### Table of maximum gap near the Fermi level and change in volume per atom for a set of point defects in crystals that contain calcium

For 6 point defects in crystals that contain calcium, the maximum gap near the Fermi level and change in volume per atom have been calculated with LDA, using CP2K. The results are collected in the table below.

| crystal | crystal structure | defect | max. gap near the Fermi level (eV) | change in volume (%) |
|---|---|---|---|---|
| CaGe2O5 | P-1 | 10% Se | 2.04 | 9.212 |
| Ca3BN3 | P4/mmm | Si-doped, cell of 28 atoms | 1.10 | 5.624 |
| CaZn3O4 | R3m | 6.25% F | 0.98 | 1.856 |
| CaHgSO | P6_3mc | 12.5% F, +1.6% biaxial strain in the (0001) plane | 0.64 | 0.836 |
| CaCd2P2 | P-3m1 | As-doped, cell of 30 atoms | 0.79 | 0.657 |
| CaF2 | fluorite | Co-doped, cell of 24 atoms | 2.16 | -3.417 |

Of the crystals in the table, CaGe2O5 with 10% Se has the largest change in volume per atom, at 9.212 %, and Co-doped CaF2 the smallest, at -3.417 %. A comparison of maximum gap near the Fermi level and change in volume per atom across the table reveals no clear trend.